## Table of bulk modulus, transverse speed of sound, elastic constant C33 and longitudinal speed of sound: crystals of three elements

The table lists bulk modulus, transverse speed of sound, elastic constant C33 and longitudinal speed of sound for 8 crystals of three elements, calculated with PET-MAD-S 1.6 in UPET 0.3.1.

```
crystal	structure	bulk modulus (GPa)	transverse speed of sound (km/s)	C33 (GPa)	longitudinal speed of sound (km/s)
Li2MgPb	P6_3/mmc	28.9	2.15	52.85	3.549
Li8GeO6	P6_3cm	81.5	4.57	146.60	7.625
AlIn5P6	P-4m2	66.7	2.72	94.54	5.003
YHfC2	R-3m	144.9	3.54	277.81	5.812
NbVN2	P-6	293.4	5.21	635.50	8.916
Cu2PdH2	I4/mmm	137.1	2.04	234.37	4.556
Zr2TiIn	P4/mmm	86.9	2.23	125.44	4.424
CsLaTe2	R-3m	23.6	1.70	39.45	2.924
```

Of all entries, NbVN2 has the highest elastic constant C33 (635.50 GPa) and CsLaTe2 the lowest (39.45 GPa). Crystals with a higher elastic constant C33 mostly have a higher bulk modulus as well. Against this tendency, the elastic constant C33 of Li8GeO6 exceeds that of Zr2TiIn (146.60 GPa against 125.44 GPa), while its bulk modulus is lower: 81.5 GPa against 86.9 GPa.